Calculated lattice parameter c and mean nearest-neighbour distance of crystals with the wurtzite structure

The following table contains 11 crystals with the wurtzite structure. For each, the lattice parameter c and mean nearest-neighbour distance were computed with SevenNet-l3i5 in SevenNet.

| crystal | c (Å) | mean nearest-neighbour distance (Å) |
|---|---|---|
| AlN | 5.012 | 1.9010 |
| CdO | 5.820 | 2.2285 |
| MoN | 6.219 | 1.9910 |
| SiGe | 6.485 | 2.4174 |
| CdS | 6.862 | 2.5713 |
| CuI | 7.040 | 2.6184 |
| CdSe | 7.180 | 2.6882 |
| AlSb | 7.232 | 2.6941 |
| SiPb | 7.404 | 2.7484 |
| CdTe | 7.666 | 2.8684 |
| InSb | 7.686 | 2.8737 |

Crystals with a larger lattice parameter c tend to have a larger mean nearest-neighbour distance as well, although the relation is not strict. The tendency does not hold for MoN and CdO: with 6.219 Å the lattice parameter c of MoN is larger than the 5.820 Å of CdO, while the mean nearest-neighbour distance of MoN, 1.9910 Å, is smaller than that of CdO, 2.2285 Å.

Along the series CdO 2.2285 Å, CdS 2.5713 Å, CdSe 2.6882 Å, CdTe 2.8684 Å, in which a single element is exchanged for the one below it in its group, the mean nearest-neighbour distance becomes larger at each step. No crystal in the table exceeds the mean nearest-neighbour distance of InSb, which is 2.8737 Å, and none falls below that of AlN, which is 1.9010 Å.